# Films that contain cadmium: band gap, electron affinity and ionisation energy

The table below lists band gap, electron affinity and ionisation energy for 14 films that contain cadmium. All values were calculated with LDA in GPAW 26.7.0. The geometries come from an earlier relaxation with PBEsol. That is not the method behind the values here.

| crystal | crystal structure | film | band gap (eV) | electron affinity (eV) | ionisation energy (eV) |
|---|---|---|---|---|---|
| Cd2As2O7(110) | C2/m | 16.4 Å | 1.71 | 5.827 | 7.5 |
| MgCdTe2(11-20) | P3m1 | 4.6 Å | 2.69 | 3.295 | 6.0 |
| CdS(110) | zinc blende | 10.4 Å | 1.40 | 4.737 | 6.1 |
| Cd3Hg2Ge5N10(11-20) | – | 8 Å, Hg at the surface | 0.33 | 5.373 | 5.7 |
| Cd2PI(11-20) | R3m | 6.5 Å | 1.50 | 4.069 | 5.6 |
| CdSe(110) | zinc blende | 17.2 Å | 0.84 | 5.013 | 5.9 |
| CdPbS2(100) | Pmn2_1 | 5.8 Å | 0.68 | 4.562 | 5.2 |
| ZnBe2CdTe3Se(010) | Cm | 8.2 Å | 2.18 | 3.548 | 5.7 |
| CdHgSeS(11-20) | R3m | 4.2 Å | 1.44 | 4.372 | 5.8 |
| CdGeAsP(11-20) | R3m | 8.2 Å | 0.41 | 4.791 | 5.2 |
| MgCdS2(11-20) | P3m1 | 4.1 Å | 2.92 | 3.805 | 6.7 |
| CdTe(10-10) | wurtzite | 11.9 Å | 1.11 | 4.346 | 5.5 |
| MgZnCdTe3(10-10) | P6_3mc | 11.6 Å | 1.48 | 4.056 | 5.5 |
| HgCdSe2(11-20) | P3m1 | 4.3 Å | 1.84 | 3.955 | 5.8 |

The largest band gap belongs to MgCdS2(11-20), with 2.92 eV. The smallest belongs to Cd3Hg2Ge5N10(11-20), with 0.33 eV. Band gap and electron affinity mostly move in opposite directions. Where the band gap is larger, the electron affinity is usually smaller.

Cd2As2O7(110) and CdPbS2(100) go against this. Cd2As2O7(110) has the larger band gap, 1.71 eV against 0.68 eV. Yet its electron affinity is larger, 5.827 eV against 4.562 eV. Averaged over the 3 crystals that contain magnesium, the band gap is 2.36 eV. For the rest it is 1.22 eV.